## Results for crystals that contain titanium: density of states near the Fermi level and net spin moment per atom

For this sheet I ran AM05 calculations in SIESTA on 10 crystals that contain titanium. The table gives the resulting density of states near the Fermi level and net spin moment per atom. I did not relax the structures again, as this had been done beforehand with PBEsol. The mean atomic mass is not a result of my calculations. It follows directly from the formula.

\begin{tabular}{lrrrr}
\hline
crystal & structure & DOS within 0.2 eV of the Fermi level (states/eV per atom) & mean atomic mass (u) & net moment per atom (μB) \\
\hline
TiCoGe & P-62m & 0.832 & 60 & 0.000 \\
TiNbCo6 & P-6m2 & 1.265 & 62 & 0.000 \\
TiAu2 & I4/mmm & 0.716 & 147 & 0.015 \\
Ti2V2Mn2FeCo & P4mm & 0.682 & 53 & 0.029 \\
Ti3Co2Cu2 & I4/mmm & 0.868 & 56 & 0.081 \\
TiNbO4 & I-4m2 & 0.598 & 34 & 0.092 \\
TiVO4 & Cmmm & 0.469 & 27 & 0.166 \\
TiOF & R-3m & 0.741 & 28 & 0.331 \\
TiMnGa2 & Cmmm & 0.659 & 61 & 0.551 \\
TiCr2S4 & C2/m & 0.528 & 40 & 0.845 \\
\hline
\end{tabular}

Averaged over the 4 crystals that contain cobalt, the net spin moment per atom is 0.028 μB. The remaining crystals average 0.333 μB. The density of states near the Fermi level and the net spin moment per atom tend to move in opposite directions: where the density of states near the Fermi level is higher, the net spin moment per atom is mostly smaller. One counterexample is Ti3Co2Cu2 compared with TiAu2. Its density of states near the Fermi level is higher (0.868 states/eV per atom versus 0.716 states/eV per atom), while its net spin moment per atom is larger (0.081 μB versus 0.015 μB). Likewise, TiOF has a higher density of states near the Fermi level than Ti2V2Mn2FeCo (0.741 states/eV per atom against 0.682 states/eV per atom), but I find its net spin moment per atom to be larger: 0.331 μB against 0.029 μB.